Using UPET 0.3.1 with PET-MAD-S 1.6, we obtained the lattice parameter a and density of 13 crystals with the spinel structure that contain oxygen, listed below. The mean atomic mass is not a calculated result but follows directly from the formula.

| crystal | a (Å) | mean atomic mass (u) | density (g/cm³) |
|---|---|---|---|
| ZnIn2O4 | 8.920 | 51 | 6.7 |
| CaIn2O4 | 9.272 | 48 | 5.6 |
| Ga2CdO4 | 8.613 | 45 | 6.6 |
| MgRh2O4 | 8.547 | 42 | 6.3 |
| Na2WO4 | 9.068 | 42 | 5.2 |
| ZnGa2O4 | 8.329 | 38 | 6.2 |
| V2GaO4 | 8.256 | 34 | 5.6 |
| Mg2SnO4 | 8.573 | 33 | 4.9 |
| Na2MoO4 | 9.055 | 29 | 3.7 |
| LiTi2O4 | 8.366 | 24 | 3.8 |
| Mg2TiO4 | 8.388 | 23 | 3.6 |
| MgAl2O4 | 8.077 | 20 | 3.6 |
| Mg2SiO4 | 8.061 | 20 | 3.6 |

As a general tendency, the lattice parameter a is larger in crystals whose mean atomic mass is higher. Compare MgRh2O4 and Na2MoO4: the mean atomic mass is higher for MgRh2O4 (42 u against 29 u), while the lattice parameter a of MgRh2O4 is smaller (8.547 Å against 9.055 Å). The mean lattice parameter a comes to 8.329 Å across the 5 crystals that contain magnesium, and to 8.735 Å across the others.